The table below gives the minimum optical phonon frequency, maximum zone-centre phonon frequency without LO shift and lattice parameter c of 6 crystals of space group Amm2 that contain silver, calculated with SevenNet-l3i5 in SevenNet.

```
crystal      min. optical phonon at Γ (cm⁻¹)  max. phonon at Γ, no LO shift (cm⁻¹)   c (Å)
Al2Cu5Ag                               67.60                                 283.0   9.181
Cu5AgPb2                               48.17                                 191.2  10.045
Cu5AgSb2                               44.63                                 201.5  10.677
Cu5AgSn2                               42.90                                 196.9   9.660
Cu4AgAu3Sn4                            24.39                                 178.5  12.811
KAgH2O2                              -321.69                                3685.5  12.993
```

In the table, KAgH2O2 has the largest lattice parameter c and Al2Cu5Ag the smallest lattice parameter c, with values of 12.993 Å and 9.181 Å respectively. There is a general tendency for the lattice parameter c to be smaller where the minimum optical phonon frequency is higher. This does not hold for Cu5AgPb2 and Cu5AgSn2. The minimum optical phonon frequency of Cu5AgPb2 is higher, at 48.17 cm⁻¹ against 42.90 cm⁻¹, but its lattice parameter c is larger, at 10.045 Å against 9.660 Å. Regarding the phonon frequencies listed in the table, please read any negative entry as an imaginary frequency. Such a mode means the structure, as given, is not stable.